### Calculated effective electron mass and effective hole mass for crystals that contain aluminium

Here are 10 crystals that contain aluminium with their effective electron mass and effective hole mass, calculated with optB86b-vdW using VASP. Before these calculations, I relaxed the structures with PBEsol. The mean atomic mass in the table is not a calculated result. It follows directly from the formula.

| crystal | structure | mean atomic mass (u) | electron mass (mₑ) | hole mass (mₑ) |
|---|---|---|---|---|
| ScAlB2N4 | P1 | 19 | 1.0 | 1.23 |
| LaScAl2O6 | I-42m | 33 | 1.4 | 1.05 |
| YScAlN3 | I4mm | 34 | 0.2 | 0.40 |
| LaYAl2O6 | I-42m | 38 | 0.7 | 1.09 |
| AlInO3 | R-3c | 38 | 0.3 | 1.78 |
| AlGa4InN6 | Cm | 42 | 0.2 | 0.50 |
| La2ScAlO6 | P4/mmm | 45 | 0.6 | 0.76 |
| LaLuAl2O6 | I-42m | 46 | 0.7 | 1.04 |
| AlInS3 | R-3c | 48 | 0.1 | 0.33 |
| AlGa2In3P6 | P31m | 58 | 0.1 | 0.24 |

Where the effective hole mass is larger, the effective electron mass tends to be larger too. AlInO3 doesn't follow this. Its effective hole mass is larger than that of LaScAl2O6 (1.78 mₑ against 1.05 mₑ), yet its effective electron mass, 0.3 mₑ, is smaller than the 1.4 mₑ of LaScAl2O6. The 5 crystals that contain oxygen have a mean effective hole mass of 1.14 mₑ, and the others one of 0.54 mₑ.